Below are 8 silicon vacancies in crystals that contain carbon with their outward shift of the neighbours and maximum shift of a host atom. We computed them with PET-MAD-S 1.6, using UPET 0.3.1.

```
crystal  crystal structure                                                                defect  mean outward shift of neighbours (Å)  max. shift of a host atom (Å)
WSiC2                  R3m                                          Si vacancy, cell of 27 atoms                                 0.259                          0.345
Si2GeC              Pmn2_1                            Si vacancy (4-fold site), cell of 31 atoms                                 0.299                          0.404
Si3GeC2               C222                   Si vacancy (next to 3 C and 1 Ge), cell of 23 atoms                                -0.424                          1.845
Si4GeC2                R3m                            Si vacancy (site 7 of 8), cell of 41 atoms                                 0.448                          1.516
Si4GeC3              P-4m2                            Si vacancy (next to 4 C), cell of 31 atoms                                 0.216                          0.230
NbSi3C4               P3m1                            Si vacancy (site 3 of 3), cell of 31 atoms                                 0.275                          0.277
SnGeSiC                R3m  Si vacancy, −2% biaxial strain in the (0001) plane, cell of 27 atoms                                 0.088                          0.465
MoSiC2                 R3m                                          Si vacancy, cell of 27 atoms                                 0.267                          0.285
```

The largest outward shift of the neighbours is found for the Si vacancy in Si4GeC2 (0.448 Å), the smallest outward shift of the neighbours for the Si vacancy in Si3GeC2 (-0.424 Å). Sorted by maximum shift of a host atom, the crystals show no clear pattern in outward shift of the neighbours.